## Computed formation energy and minimum direct gap for a set of crystals of space group R-3m

The table below lists the formation energy and minimum direct gap of 11 crystals of space group R-3m, calculated with HSE06 in VASP 6.6.1. The mean atomic mass is not a calculated quantity but follows directly from the chemical formula.

```
crystal  formation energy (eV/atom)  mean atomic mass (u)  minimum direct gap (eV)
ZnCN2                       −0.0486                 26.35                     4.70
LiNbN2                      −0.8611                 31.96                     2.27
BaSiF6                      −3.7084                 34.93                    10.04
KGaO2                       −1.7540                 35.20                     5.14
BaNiF6                      −2.6019                 38.75                     4.03
BaGeF6                      −3.2462                 40.49                     8.51
BaSnF6                      −3.2153                 46.25                     7.51
CaHfN2                      −1.7174                 61.65                     2.35
GaCuSe2                     −0.3825                 72.80                     1.48
SrHfN2                      −1.4955                 73.53                     1.82
InAuS2                      −0.4805                 93.98                     2.14
```

Among the crystals considered, BaSiF6 has the largest minimum direct gap (10.04 eV) and GaCuSe2 the smallest (1.48 eV). The data indicate an inverse tendency: where the formation energy is higher, the minimum direct gap is mostly smaller. Not all crystals follow this pattern. The formation energy is higher for ZnCN2 (−0.0486 eV/atom) than for SrHfN2 (−1.4955 eV/atom), whereas the minimum direct gap of ZnCN2 (4.70 eV) is larger than that of SrHfN2 (1.82 eV). The mean minimum direct gap is 7.52 eV for the 4 crystals that contain barium and 2.84 eV for the rest of the set.